For 6 crystals that contain rhenium, the table gives volume per atom, density and formation energy. The values come from rVV10 calculations that I run in the unnamed code. No calculation goes into the mean atomic mass. The formula fixes it.

| crystal | volume per atom (Å³) | density (g/cm³) | mean atomic mass (u) | formation energy (eV/atom) |
|---|---|---|---|---|
| ReMo3Se8 (Pmm2) | 21.3 | 7.20 | 92.2 | -0.458 |
| Re2TeSe2S (P3m1) | 21.5 | 8.87 | 115.0 | -0.021 |
| Cu2ReCl6 (R-3) | 21.9 | 4.44 | 58.4 | -0.713 |
| Re3WTe4S4 (P3m1) | 21.9 | 8.72 | 115.1 | -0.113 |
| ReMo3Te4S4 (P3m1) | 22.0 | 7.01 | 92.7 | -0.395 |
| Ta2Re2Te7Se (P3m1) | 26.8 | 8.80 | 142.2 | -0.020 |

Crystals with a higher formation energy mostly have a higher mean atomic mass as well, though not without exception. Against this tendency, Re2TeSe2S has a higher formation energy than Re3WTe4S4 (-0.021 eV/atom against -0.113 eV/atom) and yet a lower mean atomic mass (115.0 u against 115.1 u). The formation energy is highest for Ta2Re2Te7Se, at -0.020 eV/atom, and lowest for Cu2ReCl6, at -0.713 eV/atom.